The table lists the band gaps of 13 crystals of space group P2_1/m that contain oxygen, calculated with PBE0@PBE in GPAW. Structures were not relaxed with the method used here but earlier, with PBEsol. The mean atomic mass follows from the chemical formula alone and did not need any calculation.

| crystal | mean atomic mass (u) | band gap (eV) |
|---|---|---|
| MgSnO2 | 44 | 3.3 |
| TaNbO5 | 51 | 4.7 |
| Rb2AgPO4 | 47 | 4.8 |
| HfSnO4 | 60 | 5.1 |
| Y2O3 | 45 | 5.3 |
| NaHO | 13 | 5.6 |
| Mg2ZnO3 | 27 | 5.7 |
| BaSeO3 | 53 | 6.0 |
| RbSO2F | 34 | 6.5 |
| LaYO3 | 55 | 6.6 |
| SrSO3 | 34 | 6.7 |
| LaLuO3 | 72 | 6.7 |
| ZrHfO4 | 56 | 7.0 |

No clear connection between band gap and mean atomic mass appears among the crystals listed. For the band gap, the extremes are ZrHfO4 at 7.0 eV and MgSnO2 at 3.3 eV.